Films that contain chlorine: ionisation energy, electron affinity and band gap

For 6 films that contain chlorine we list here the ionisation energy, electron affinity and band gap, which were obtained from calculations with r2SCAN+D3(BJ), carried out in GPAW. The crystal structures used here had been relaxed beforehand with PBEsol.

| crystal | crystal structure | film | ionisation energy (eV) | electron affinity (eV) | band gap (eV) |
|---|---|---|---|---|---|
| Na2BrCl(110) | P4/mmm | 14.4 Å | 6.859 | 1.387 | 5.5 |
| CsCl(001) | rock salt | 3.5 Å | 5.945 | 0.710 | 5.2 |
| CuCl(110) | zinc blende | 11.2 Å | 5.559 | 3.733 | 1.8 |
| NaCl(110) | rock salt | 5.9 Å | 6.373 | 1.492 | 4.9 |
| Cd2AsCl(11-20) | P3m1 | 4.4 Å | 5.740 | 3.629 | 2.1 |
| KCl(001) | rock salt | 18.7 Å | 6.559 | 0.730 | 5.8 |

The ionisation energy and the band gap tend to go together: where the ionisation energy is higher, the band gap is mostly larger as well. Compare Na2BrCl(110) and KCl(001). Although the ionisation energy of Na2BrCl(110) is higher (6.859 eV against 6.559 eV), its band gap (5.5 eV) is smaller than the 5.8 eV of KCl(001). Of the crystals listed, KCl(001) has the largest band gap, 5.8 eV, and CuCl(110) the smallest, at 1.8 eV.